Band gap and electron affinity calculated for sheets that contain chlorine

Using CP2K, the band gap and electron affinity were calculated at the PBE level for 13 sheets that contain chlorine, and the values are summarised in the following table. Prior to these calculations, all structures were relaxed with PBEsol.

| crystal | band gap (eV) | electron affinity (eV) |
|---|---|---|
| InCl3 | 3.985 | 4.202 |
| CdNiCl4 | 1.577 | 5.376 |
| NaNbCl6 | 2.328 | 5.388 |
| YBiCl2O2 | 3.826 | 3.254 |
| YClO | 5.139 | 2.324 |
| BiClO | 2.751 | 4.746 |
| SbCl3 | 2.801 | 4.465 |
| BiCl3 | 3.393 | 4.444 |
| MnNiCl4 | 0.683 | 5.465 |
| AsCl3 | 3.000 | 4.335 |
| NiCl2O8 | 1.825 | 6.040 |
| MgNiCl4 | 1.542 | 5.438 |
| NiHgCl4 | 1.544 | 5.362 |

Broadly speaking, the band gap and the electron affinity move in opposite directions: where the former is larger, the latter is usually smaller. NaNbCl6 and NiHgCl4 depart from this pattern: with 2.328 eV against 1.544 eV, NaNbCl6 has the larger band gap, yet its electron affinity of 5.388 eV is larger than the 5.362 eV found for NiHgCl4. The 5 crystals that contain nickel have a mean electron affinity of 5.536 eV, compared with 4.145 eV for the remainder.